### Calculated volume per atom and formation energy of crystals of space group I-4m2

None of the numbers below were measured. The volume per atom and formation energy of these 9 crystals of space group I-4m2 were calculated with PBEsol in VASP.

| crystal | volume per atom (Å³) | formation energy (eV/atom) |
|---|---|---|
| TaAlSi2O8 | 9.7 | -2.8443 |
| TiSiSn2O8 | 11.4 | -2.1968 |
| Al5In2N7 | 11.8 | -1.0292 |
| Si2BiSbO8 | 11.8 | -1.9394 |
| GaInAsP | 24.0 | -0.2402 |
| AlSb2AsP2 | 25.7 | 0.0960 |
| GeSn2 | 30.8 | 0.0328 |
| ZnHg2Te3 | 32.3 | -0.2179 |
| PbBi2Te4 | 35.2 | -0.1370 |

No crystal in the table exceeds the volume per atom of PbBi2Te4, at 35.2 Å³, and none falls below that of TaAlSi2O8, at 9.7 Å³. Crystals with a higher formation energy tend to have a larger volume per atom as well, though not in every case. AlSb2AsP2 and ZnHg2Te3 go against this trend. AlSb2AsP2 has the higher formation energy (0.0960 eV/atom against -0.2179 eV/atom), yet its volume per atom is smaller, at 25.7 Å³ against 32.3 Å³. Among the 3 crystals that contain oxygen, the mean volume per atom is 11.0 Å³. The remaining crystals average 26.6 Å³.